Calculations with HSE06 in Quantum ESPRESSO were carried out for 6 films that contain oxygen. The table lists the resulting electron affinity, ionisation energy and band gap. The geometries used were taken from prior relaxations with r2SCAN.

```
crystal      crystal structure    film  electron affinity (eV)  ionisation energy (eV)  band gap (eV)
TiSiO4(010)               Cmmm  12.6 Å                    6.15                     8.8            2.6
TiO2(010)                 Pbca  13.8 Å                    5.09                     8.9            3.8
SiO2(001)               rutile   4.0 Å                    4.18                     8.1            3.9
LiScO2(001)           P4_12_12   4.9 Å                    1.42                     5.7            4.3
YScO3(010)              P2_1/m   7.5 Å                    1.21                     5.7            4.5
La2O3(0001)              P-3m1   6.2 Å                    1.41                     6.5            5.1
```

The electron affinity was largest for TiSiO4(010) (6.15 eV) and smallest for YScO3(010) (1.21 eV). Crystals with a larger electron affinity generally had a smaller band gap. The trend did not hold for La2O3(0001) compared with YScO3(010). Although La2O3(0001) had the larger electron affinity (1.41 eV versus 1.21 eV), its band gap (5.1 eV) was larger than that of YScO3(010) (4.5 eV).